For this part of the report, 10 single layers that contain tellurium were calculated with PBE+D3(BJ) in GPAW, and their effective electron mass and energy above the bulk are given in the table.

```
crystal	electron mass (mₑ)	energy above the bulk (J/m²)
InTe	0.146	0.30
Ga3In3Te2Se4	0.173	0.31
In2TeSe	0.175	0.30
GaIn3Te2Se2	0.181	0.28
In4TeSe2S	0.196	0.30
In4Te2SeS	0.207	0.32
GaInTe2	0.286	0.31
Hf3TeSe5	0.299	0.42
WMoTeSe3	0.544	0.58
CuTe2Cl	1.574	0.43
```

When the crystals were compared, those with a higher energy above the bulk mostly also had a larger effective electron mass. Ga3In3Te2Se4 and In4TeSe2S went against this. With 0.31 J/m², Ga3In3Te2Se4 had a higher energy above the bulk than In4TeSe2S, which had 0.30 J/m². Even so, the effective electron mass of Ga3In3Te2Se4, 0.173 mₑ, was smaller than that of In4TeSe2S, 0.196 mₑ. A second departure from the tendency appeared for InTe against GaIn3Te2Se2. The higher energy above the bulk belonged to InTe (0.30 J/m², compared with 0.28 J/m² for GaIn3Te2Se2), but the effective electron mass we calculated for InTe (0.146 mₑ) is smaller than that for GaIn3Te2Se2 (0.181 mₑ). WMoTeSe3 had the highest energy above the bulk of all the crystals, 0.58 J/m², whereas the energy above the bulk of GaIn3Te2Se2 was the lowest, 0.28 J/m².